## Crystals of space group Imm2 that contain germanium: band gap and effective hole mass

This table brings together 9 crystals of space group Imm2 that contain germanium and their band gap and effective hole mass. The numbers come from PBE calculations run in VASP 6.6.1. The mean atomic mass is not a result of the calculations. It follows directly from the formula.

| crystal | band gap (eV) | hole mass (mₑ) | mean atomic mass (u) |
|---|---|---|---|
| Zr2HfGeO8 | 2.117 | 1.890 | 46.80 |
| HfTi2GeO8 | 1.472 | 2.081 | 39.57 |
| Ge3SnSe2S2 | 0.471 | 0.139 | 69.83 |
| Zr2SiGeO8 | 2.197 | 1.819 | 34.26 |
| Hf2SiGeO8 | 2.264 | 1.783 | 48.81 |
| Si5Ge | 0.584 | 0.197 | 35.51 |
| Si4Ge5Sn | 0.308 | 0.098 | 59.42 |
| HfGeSn2O8 | 1.464 | 1.619 | 51.38 |
| ZrTi2GeO8 | 1.482 | 2.093 | 32.30 |

The band gap ranges from 0.308 eV for Si4Ge5Sn up to 2.264 eV for Hf2SiGeO8. As a rule of thumb, the effective hole mass tends to be larger where the band gap is larger. There are exceptions.

Not every crystal fits, though. Hf2SiGeO8 has a larger band gap than HfTi2GeO8 (2.264 eV against 1.472 eV), yet a smaller effective hole mass (1.783 mₑ against 2.081 mₑ). Zr2SiGeO8 and ZrTi2GeO8 also go against the trend: Zr2SiGeO8 has the larger band gap (2.197 eV against 1.482 eV), yet its effective hole mass of 1.819 mₑ is smaller than the 2.093 mₑ of ZrTi2GeO8. On average, the band gap is 1.833 eV for the 6 crystals that contain oxygen and 0.454 eV for the rest.